Table of maximum shift of a host atom and defect formation energy for hafnium vacancies

The table below lists the maximum shift of a host atom and defect formation energy of 15 hafnium vacancies, calculated with PBE in VASP.

```
crystal    crystal structure                                              defect  max. shift of a host atom (Å)  defect formation energy (eV)
HfTiO4               P-42_1m                        Hf vacancy, cell of 23 atoms                           0.48                          15.9
ZrHf2TiO8               Pmm2          Hf vacancy (site 1 of 2), cell of 23 atoms                           0.29                          17.7
Hf2CuSb3               P-4m2                        Hf vacancy, cell of 23 atoms                           0.23                           2.3
Hf2TiVO8                P2/m                        Hf vacancy, cell of 23 atoms                           0.23                          12.1
HfWN2                    P-6          Hf vacancy (6-fold site), cell of 35 atoms                           0.16                           4.2
ZrHf3CN3                I4mm  Hf vacancy (next to 2 C and 4 N), cell of 31 atoms                           0.14                           3.9
HfMoC                   P3m1                        Hf vacancy, cell of 26 atoms                           0.12                           4.6
ZrHfN2                 P-6m2                        Hf vacancy, cell of 35 atoms                           0.12                           3.7
Hf3CN2                 P-3m1          Hf vacancy (next to 6 N), cell of 23 atoms                           0.11                           2.6
Hf2Ta3C5                R-3m                        Hf vacancy, cell of 29 atoms                           0.10                           7.4
HfPdSi                  Pnma                        Hf vacancy, cell of 23 atoms                           0.09                           3.8
Hf3N2                   R-3m          Hf vacancy (3-fold site), cell of 34 atoms                           0.08                           1.4
HfTaN2                 P-6m2                        Hf vacancy, cell of 35 atoms                           0.08                           1.1
Hf2S                P6_3/mmc                        Hf vacancy, cell of 23 atoms                           0.06                           1.3
ZrHf                 WC type                        Hf vacancy, cell of 35 atoms                           0.03                           2.2
```

There is a general tendency for the maximum shift of a host atom to be larger when the defect formation energy is higher. Against this tendency, the maximum shift of a host atom of the Hf vacancy in Hf2Ta3C5 is smaller than that of the Hf vacancy in Hf2CuSb3, 0.10 Å as opposed to 0.23 Å, even though the Hf vacancy in Hf2Ta3C5 has the higher defect formation energy of the two (7.4 eV as opposed to 2.3 eV). At 0.48 Å, the Hf vacancy in HfTiO4 has the largest maximum shift of a host atom in the table, and the Hf vacancy in ZrHf, at 0.03 Å, has the smallest.

Defect energies here are for neutral defects, with atoms exchanged with the pure elements.